### On the density and net spin moment per atom of crystals that contain oxygen

In the table that follows, 10 crystals that contain oxygen are listed together with their density and net spin moment per atom. These values were not measured but calculated, with PBEsol in VASP 6.6.1.

```
crystal              density (g/cm³)  net moment per atom (μB)
TiVO4 (Pmmm)                    4.50                      0.17
NaY2FeO6 (R-3)                  5.04                      0.30
HfRuSn2O6 (I4/m)                8.09                      0.20
NbFePb2O6 (P4/mmm)              8.85                      0.33
TiTaO4 (I-4m2)                  6.63                      0.11
TiRuPb4O8 (Cmmm)                9.47                      0.14
MnSiO3 (R-3)                    4.63                      0.00
Fe2SnPbO6 (Fm-3m)               8.06                      0.65
Ga2Cu4O7 (P6_3/mmc)             5.94                      0.20
Cr2CdSiO6 (P-3m1)               4.95                      0.41
```

The net spin moment per atom and the density did not show any clear connection here. The highest density in the table was that of TiRuPb4O8, 9.47 g/cm³, and the lowest was that of TiVO4, 4.50 g/cm³.